Density of states near the Fermi level and Fermi velocity for a set of crystals of two elements

For 15 crystals of two elements, the density of states near the Fermi level and Fermi velocity given here were calculated with PBEsol, using FLEUR. The mean atomic mass is included for comparison. It follows from the formula and was not calculated.

| crystal | structure | DOS within 0.2 eV of the Fermi level (states/eV per atom) | mean Fermi velocity (×10⁵ m/s) | mean atomic mass (u) |
|---|---|---|---|---|
| Ce3In | Cu3Au type | 3.30 | 1.2 | 133.8 |
| Ce3Sn | Cu3Au type | 3.02 | 1.4 | 134.8 |
| FeCo | Cmme | 1.12 | 2.8 | 57.4 |
| TaCo | WC type | 1.36 | 2.8 | 119.9 |
| Mn3Pd | Cu3Au type | 1.30 | 3.0 | 67.8 |
| MnFe | R-3m | 1.63 | 3.1 | 55.4 |
| Ni2Mo | Immm | 0.71 | 3.8 | 71.1 |
| AgW | CsCl type | 1.23 | 3.9 | 145.9 |
| RhRu | Cmmm | 1.70 | 4.0 | 102.0 |
| HfCd3 | I4/mmm | 0.69 | 4.5 | 128.9 |
| WS3 | ReO3 type | 0.63 | 5.4 | 70.0 |
| AgW3 | Cmmm | 0.61 | 5.4 | 164.8 |
| NiSi | Pmmn | 0.27 | 5.9 | 43.4 |
| TiRe | CsCl type | 0.75 | 6.3 | 117.0 |
| GaSb | P4/mmm | 0.46 | 10.8 | 95.7 |

The Fermi velocity and the density of states near the Fermi level tend to move in opposite directions: a higher Fermi velocity usually comes with a lower density of states near the Fermi level. RhRu goes against this trend. Its Fermi velocity is higher than that of FeCo, 4.0 ×10⁵ m/s against 2.8 ×10⁵ m/s. Yet its density of states near the Fermi level is higher, 1.70 states/eV per atom against 1.12 states/eV per atom. At 10.8 ×10⁵ m/s, the Fermi velocity of GaSb is the highest listed here. The lowest value, 1.2 ×10⁵ m/s, is that of Ce3In.